For 6 sheets that contain titanium, the band gap, electron affinity and ionisation energy were calculated with LDA, using GPAW. The results are given in the following table. Structural relaxation had been carried out separately, with r2SCAN+D3(BJ), prior to these calculations.

```
crystal,form,band gap (eV),electron affinity (eV),ionisation energy (eV)
TiSn3SeS7,single layer,0.4,6.223,6.6
Hf2TiS6,single layer,0.5,5.819,6.3
HfTiS4,2 layers,0.4,5.875,6.3
Hf2TiSe3S3,single layer,0.2,5.661,5.8
HfTiSe2S2,single layer,0.0,5.687,5.7
TiS3,single layer,0.2,5.380,5.5
```

The band gap ranged from 0.0 eV for HfTiSe2S2 to 0.5 eV for Hf2TiS6. The ionisation energy and the band gap tended to rise together: where the ionisation energy was higher, the band gap was usually larger as well.

An exception to this tendency was TiSn3SeS7: its ionisation energy was higher than that of Hf2TiS6 (6.6 eV against 6.3 eV), yet its band gap was smaller (0.4 eV against 0.5 eV). The 3 crystals that contain selenium had a mean band gap of 0.2 eV, against 0.4 eV for the others.